The table below lists the mean nearest-neighbour distance, work function and density of states near the Fermi level of 13 films that contain carbon, all calculated with PBE in GPAW.

```
crystal,crystal structure,film,mean nearest-neighbour distance (Å),work function (eV),DOS within 0.2 eV of the Fermi level (states/eV per atom)
ZrTa2C3(001),Immm,19.3 Å,2.232,4.212,0.3
ZrTiC2(110),P4/mmm,6.8 Å,2.203,3.969,0.3
HfTaNbC3(110),I4mm,4.5 Å,2.184,3.204,0.4
TaNbC2(100),C2/m,11.1 Å,2.179,3.967,0.4
Ta4C5(001),I4/m,8.8 Å,2.127,4.533,0.4
Si6GeC(010),Cm,5.6 Å,2.107,4.825,0.3
HfTi2C3(10-10),P-3m1,8.2 Å,2.083,4.036,0.6
NbVC2(10-10),R-3m,3.5 Å,2.037,3.877,0.6
NbC(110),zinc blende,5.1 Å,2.034,3.901,0.5
SiC(001),rock salt,4.1 Å,2.016,4.657,0.5
TiMoC2(10-10),R-3m,4.4 Å,1.994,4.331,0.5
TiVC2(10-10),R-3m,5.2 Å,1.939,4.082,0.6
LaNiC2(010),–,"9 Å, C at the surface",1.834,3.374,0.5
```

The work function ranges from 3.204 eV for HfTaNbC3(110) up to 4.825 eV for Si6GeC(010). Among these crystals, no consistent link between the density of states near the Fermi level and the work function stands out. On average, the work function is 3.737 eV for the 4 crystals that contain niobium and 4.224 eV for the remaining ones.